Effective electron mass and effective hole mass across single layers

The table below lists the effective electron mass and effective hole mass of 6 single layers, all calculated with LDA in CP2K 2026.2.

| crystal | electron mass (mₑ) | hole mass (mₑ) |
|---|---|---|
| Sb2Se3 | 0.123 | 0.86 |
| As2Se3 | 0.110 | 0.69 |
| Bi2Se3 | 0.104 | 0.61 |
| BiSb3Te6 | 0.092 | 0.46 |
| GeTe | 0.104 | 0.09 |
| SnTe | 0.069 | 0.04 |

The largest effective electron mass in the table belongs to Sb2Se3 (0.123 mₑ). The smallest belongs to SnTe (0.069 mₑ). On the whole, effective electron mass and effective hole mass rise together here. Where the effective electron mass is larger, the effective hole mass is usually larger as well. GeTe and BiSb3Te6 go against the trend. The effective electron mass is larger for GeTe (0.104 mₑ versus 0.092 mₑ), but the effective hole mass of GeTe (0.09 mₑ) is smaller than that of BiSb3Te6 (0.46 mₑ). If you take the 3 entries that contain selenium, their effective electron mass averages 0.112 mₑ. For the others the average is 0.088 mₑ.